The formation energy and density of states near the Fermi level of 11 crystals of space group Pm that contain germanium in this table come from r2SCAN calculations in GPAW 26.7.0. The atomic mass column is taken from the chemical formula alone.

| crystal | mean atomic mass (u) | formation energy (eV/atom) | DOS within 0.2 eV of the Fermi level (states/eV per atom) |
|---|---|---|---|
| ZrSi3Ge2C2 | 43 | 0.08 | 0.09 |
| CoNiSiGe | 55 | −0.32 | 0.31 |
| CoNiPt2Ge4 | 100 | −0.35 | 0.35 |
| Ni2Mo2SiGe3 | 69 | −0.10 | 0.58 |
| Ni2Ir2SiGe3 | 93 | −0.40 | 0.23 |
| Si2Ge3Sn2C | 65 | 0.24 | 0.02 |
| Pt2Ir2Si3Ge | 116 | −0.68 | 0.14 |
| Ge5Sn3 | 90 | 0.10 | 0.08 |
| PtIrSiGe | 122 | −0.61 | 0.14 |
| Co3PtSi2Ge2 | 72 | −0.32 | 0.36 |
| Ni3PtGe4 | 83 | −0.32 | 0.31 |

The highest formation energy belongs to Si2Ge3Sn2C (0.24 eV/atom), the lowest to Pt2Ir2Si3Ge (−0.68 eV/atom). The formation energy and the mean atomic mass tend to move in opposite directions: a higher formation energy mostly comes with a lower mean atomic mass.

Compare Ge5Sn3 and CoNiSiGe: the formation energy is higher for Ge5Sn3 (0.10 eV/atom, against −0.32 eV/atom), but the mean atomic mass is higher (90 u, against 55 u). Averaged over the 3 crystals that contain iridium, the formation energy is −0.56 eV/atom. The remaining crystals average −0.12 eV/atom.